Calculations with PBEsol in VASP 6.6.1 were carried out for 9 crystals with the cubic Laves structure that contain platinum, and the resulting elastic constant C44, transverse speed of sound and mean nearest-neighbour distance are tabulated below. The mean atomic mass is not a calculated result but follows from the formula.

```
crystal  mean atomic mass (u)  C44 (GPa)  transverse speed of sound (km/s)  mean nearest-neighbour distance (Å)
BaPt2                     176      55.00                             1.861                                2.951
SrPt2                     159      69.10                             2.090                                2.900
CaPt2                     143      80.28                             2.281                                2.843
Cu2Pt                     107      83.84                             2.197                                2.500
LaPt2                     176      86.36                             2.188                                2.895
NaPt2                     138      93.16                             2.422                                2.795
LiPt2                     132     105.50                             2.456                                2.747
YPt2                      160     106.28                             2.454                                2.838
ScPt2                     145     115.32                             2.567                                2.776
```

An elastic constant C44 of 115.32 GPa is calculated for ScPt2, the highest value in the table. The lowest, 55.00 GPa, belongs to BaPt2. Where the elastic constant C44 is higher, the transverse speed of sound is usually higher too. LaPt2 does not follow this tendency. Compared with CaPt2, it has the higher elastic constant C44 (86.36 GPa against 80.28 GPa), but the lower transverse speed of sound (2.188 km/s against 2.281 km/s). For CaPt2 80.28 GPa, SrPt2 69.10 GPa, BaPt2 55.00 GPa, differing only in one element taken down a group, each step lowers the elastic constant C44.